Calculated volume per atom, Debye temperature and heat capacity at 300 K for crystals that contain silver

For 15 crystals that contain silver, I calculated volume per atom, Debye temperature and heat capacity at 300 K with PET-OMAD-S in UPET, and the table collects them.

```
crystal	structure	volume per atom (Å³)	elastic Debye temperature (K)	isobaric heat capacity at 300 K (J/(K·mol of atoms))
YSc3Ag4	Im-3m	20.26	258	24.83
Mg4Ag4BiSb3	P-43m	23.00	179	25.01
Mg4AgAu3Sb4	P-43m	22.46	191	24.80
AgIr3	Cu3Au type	14.61	330	24.66
MgAgSn	half-Heusler	22.30	205	24.47
AlAg	P-3m1	16.27	223	25.02
Mg2AgAu	P4/mmm	17.40	244	24.61
AgPd	P4/mmm	15.50	275	24.63
AgInTe2	R-3m	26.11	184	25.64
ScAg	CsCl type	19.31	275	24.64
Li3AgBr4	Pm-3m	21.19	221	25.28
Y2TlAg	Heusler	24.57	204	25.17
TlAgTe	Pnma	26.90	118	25.11
Sc2AgRh	P4/mmm	17.54	311	24.29
Ti2Ag	I4/mmm	16.53	284	23.75
```

The highest Debye temperature in the table belongs to AgIr3 at 330 K, and the lowest to TlAgTe at 118 K. Crystals with a higher Debye temperature mostly have a smaller volume per atom, though not in every case. Not every crystal follows the trend. For ScAg the Debye temperature is 275 K, higher than the 223 K of AlAg, and still its volume per atom (19.31 Å³) is larger than that of AlAg (16.27 Å³).